The table gives the work function and density of states near the Fermi level calculated for 18 films that contain hafnium. The calculations were performed with SIESTA at the LDA level. All calculations were performed on geometries previously relaxed with r2SCAN.

```
crystal          crystal structure    film  work function (eV)  DOS within 0.2 eV of the Fermi level (states/eV per atom)
Zr3HfNbN5(010)                Imm2   6.8 Å                 2.6                                                      0.357
SrHfB2C2(11-20)              P-3m1   8.9 Å                 2.3                                                      0.357
ZrHfNbN3(11-20)               P3m1   9.5 Å                 2.9                                                      0.413
HfTiN2(010)                   Pmmn   8.7 Å                 2.6                                                      0.415
HfSi(100)                     Pnma  13.6 Å                 2.7                                                      0.454
HfB2(11-20)                 P6/mmm   7.8 Å                 4.3                                                      0.455
Zr2Hf3N5(010)                 Immm   4.5 Å                 2.5                                                      0.456
Hf3CN2(001)                   Immm   4.8 Å                 2.9                                                      0.472
ZrHf3N4(010)                  C2/m   6.4 Å                 3.1                                                      0.481
Hf2TiC3(10-10)               P-3m1   8.3 Å                 3.7                                                      0.550
Hf2Si(100)                  I4/mcm  13.0 Å                 2.7                                                      0.614
HfNbC2(11-20)                P-6m2   9.6 Å                 3.4                                                      0.617
Hf4CN(010)                    Cmmm  15.1 Å                 3.0                                                      0.626
HfWO4(010)                    Cmmm  10.4 Å                 3.5                                                      0.662
Hf2Ge(101)                  I4/mcm  10.2 Å                 3.5                                                      0.663
ZrHf2TiN4(010)                C2/m   4.7 Å                 3.3                                                      0.667
Hf2Al3(100)                   Fdd2   7.1 Å                 3.9                                                      0.826
Zr5HfAgAu2(100)               Fmm2   6.9 Å                 3.4                                                      1.437
```

The largest work function in the table is found for HfB2(11-20) (4.3 eV), and the smallest for SrHfB2C2(11-20) (2.3 eV). A higher density of states near the Fermi level is generally accompanied by a larger work function, although the trend is not strict.

An exception is found for Hf4CN(010) and HfB2(11-20). The density of states near the Fermi level of Hf4CN(010) is higher (0.626 states/eV per atom against 0.455 states/eV per atom), yet its work function is smaller (3.0 eV against 4.3 eV). A further exception is found for ZrHf2TiN4(010) and Hf2TiC3(10-10). Although the density of states near the Fermi level of ZrHf2TiN4(010) is higher (0.667 states/eV per atom against 0.550 states/eV per atom), its work function is smaller (3.3 eV against 3.7 eV). The mean work function amounts to 2.9 eV for the 8 crystals that contain nitrogen and to 3.3 eV for the others. The density of states near the Fermi level of HfSi(100) and HfB2(11-20) is almost the same (0.454 states/eV per atom and 0.455 states/eV per atom), but their work function differs clearly (2.7 eV and 4.3 eV).